The table below lists the density of states near the Fermi level, degree of spin polarisation near the Fermi level and maximum atomic spin moment of 10 crystals of four elements, as calculated with PBE in CP2K. The crystal structures used in these calculations had previously been relaxed with LDA. The mean atomic mass is not a result of the calculations but follows directly from the chemical formula.

| crystal | structure | DOS within 0.2 eV of the Fermi level (states/eV per atom) | degree of spin polarisation (%) | mean atomic mass (u) | max. spin moment of an atom (μB) |
|---|---|---|---|---|---|
| CsTiSeO | Pmm2 | 0.49 | 66.5 | 68.9 | 0.968 |
| CsTiSeS | Pmm2 | 0.61 | 90.2 | 73.0 | 1.160 |
| RbTiSeS | Pmm2 | 0.57 | 94.1 | 61.1 | 1.183 |
| KTiSeS | Pmm2 | 0.57 | 93.3 | 49.5 | 1.188 |
| La2TiMnO6 | Fm-3m | 0.28 | 90.7 | 47.7 | 1.480 |
| Mn6ZnInN2 | P4/mmm | 0.73 | 17.9 | 53.8 | 1.850 |
| La2ScFeO6 | P4/mmm | 0.38 | 78.8 | 47.5 | 2.192 |
| TaNbCrC3 | I4mm | 0.33 | 1.0 | 60.3 | 2.267 |
| La2MnRuO6 | Fm-3m | 0.29 | 24.6 | 53.0 | 2.818 |
| NaMn6ZnN2 | P4/mmm | 0.75 | 28.5 | 44.6 | 3.039 |

The maximum atomic spin moment is largest for NaMn6ZnN2, with 3.039 μB, and smallest for CsTiSeO, with 0.968 μB. A higher mean atomic mass is usually accompanied by a smaller maximum atomic spin moment in this table. Not every crystal fits. TaNbCrC3 has a higher mean atomic mass than KTiSeS (60.3 u against 49.5 u), but a larger maximum atomic spin moment (2.267 μB against 1.188 μB). A further counterexample is provided by La2MnRuO6 and La2TiMnO6. Although the mean atomic mass of La2MnRuO6 is higher (53.0 u against 47.7 u), its maximum atomic spin moment is larger, at 2.818 μB as opposed to 1.480 μB for La2TiMnO6. RbTiSeS and TaNbCrC3 have nearly the same mean atomic mass, 61.1 u and 60.3 u, yet their maximum atomic spin moments differ clearly, at 1.183 μB and 2.267 μB.